### Films with (0001) faces and their ionisation energy and mean nearest-neighbour distance

The following table contains calculated values: the ionisation energy and mean nearest-neighbour distance of 9 films with (0001) faces, obtained with PBEsol in VASP 6.6.1.

| crystal | crystal structure | film | ionisation energy (eV) | mean nearest-neighbour distance (Å) |
|---|---|---|---|---|
| Si15Sb2N18(0001) | – | 7 Å, Sb at the surface | 5.3 | 1.79 |
| SnO2(0001) | P3_121 | 10.4 Å | 7.4 | 1.95 |
| Si15As2N18(0001) | – | 7 Å, As at the surface | 5.4 | 1.79 |
| ScGa3O6(0001) | – | 9 Å, Sc at the surface | 3.9 | 1.92 |
| TiNiO3(0001) | R-3 | 9.0 Å | 7.0 | 1.87 |
| C5S2O8(0001) | – | 8 Å, S at the surface | 6.1 | 1.41 |
| In2O3(0001) | R-3c | 4.8 Å | 5.7 | 2.03 |
| K3Sb(0001) | P6_3/mmc | 21.4 Å | 2.4 | 3.52 |
| Sn3N4(0001) | P6_3/m | 8.6 Å | 5.8 | 2.01 |

The mean nearest-neighbour distance ranges from 1.41 Å for C5S2O8(0001) to 3.52 Å for K3Sb(0001). No clear connection between the mean nearest-neighbour distance and the ionisation energy can be seen among these crystals. SnO2(0001) and ScGa3O6(0001) have nearly the same mean nearest-neighbour distance (1.95 Å and 1.92 Å) but clearly different ionisation energies: 7.4 eV and 3.9 eV.